Table of elastic constant C12 and product of resistivity and mean free path for crystals that contain titanium

The table below lists the elastic constant C12 and product of resistivity and mean free path of 6 crystals that contain titanium, which I calculated with PBEsol in VASP. Unlike the calculated columns, the mean atomic mass needs nothing beyond the formula.

| crystal | structure | mean atomic mass (u) | C12 (GPa) | resistivity × mean free path (×10⁻¹⁶ Ω m²) |
|---|---|---|---|---|
| TiAlIrW | F-43m | 112.7 | 190.3 | 7.84 |
| TiTaW2 | P4/mmm | 149.1 | 180.9 | 4.70 |
| TiTa2Mo3 | P4/mmm | 116.3 | 156.7 | 5.58 |
| TiCuW | P4/nmm | 98.4 | 150.6 | 11.18 |
| TiNbN | P3m1 | 51.6 | 145.5 | 29.03 |
| Ti2Co | antifluorite | 51.6 | 97.2 | 8.38 |

- I find the highest elastic constant C12 for TiAlIrW, 190.3 GPa, and the lowest elastic constant C12 for Ti2Co, 97.2 GPa.
- Elastic constant C12 and mean atomic mass broadly move together. Most crystals with a higher elastic constant C12 also have a higher mean atomic mass.
- Not every crystal fits. Compared with TiTaW2, TiAlIrW has a higher elastic constant C12 (190.3 GPa versus 180.9 GPa) but a lower mean atomic mass (112.7 u versus 149.1 u).
- The 3 crystals that contain tungsten have a mean elastic constant C12 of 173.9 GPa. For the others the mean is 133.1 GPa.